# Crystals that contain antimony: volume per atom, band gap and formation energy

For 11 crystals that contain antimony, the volume per atom, band gap and formation energy were calculated with HSE06, using VASP. The results are given in the following table.

| crystal | volume per atom (Å³) | band gap (eV) | formation energy (eV/atom) |
|---|---|---|---|
| BaSbO3 (R-3) | 15.147 | 1.6 | -2.072 |
| LiScRhSb (F-43m) | 16.257 | 1.2 | -1.070 |
| NbRuSb (half-Heusler) | 19.102 | 1.0 | -0.669 |
| Cu3AgSb4S8 (Pm) | 21.662 | 1.6 | -0.278 |
| Al8Ga2SbAs5P4 (C2) | 22.329 | 1.9 | -0.578 |
| ZnGeSbP (I2_12_12_1) | 24.082 | 0.8 | -0.099 |
| Ga4SbAs3 (Cmc2_1) | 24.304 | 0.9 | -0.385 |
| Na3SbSe4 (I-43m) | 26.427 | 2.1 | -0.829 |
| Ga3Sb2As5 (Imm2) | 27.918 | 1.1 | -0.220 |
| Bi2SbAs5Te6 (Pm) | 29.324 | 0.0 | -0.011 |
| MgInSb (half-Heusler) | 29.360 | 0.0 | 0.096 |

The formation energy and the volume per atom tended to rise together: where the formation energy was higher, the volume per atom was usually larger as well. An exception to this tendency was Cu3AgSb4S8: its formation energy was higher than that of Na3SbSe4 (-0.278 eV/atom against -0.829 eV/atom), yet its volume per atom was smaller (21.662 Å³ against 26.427 Å³).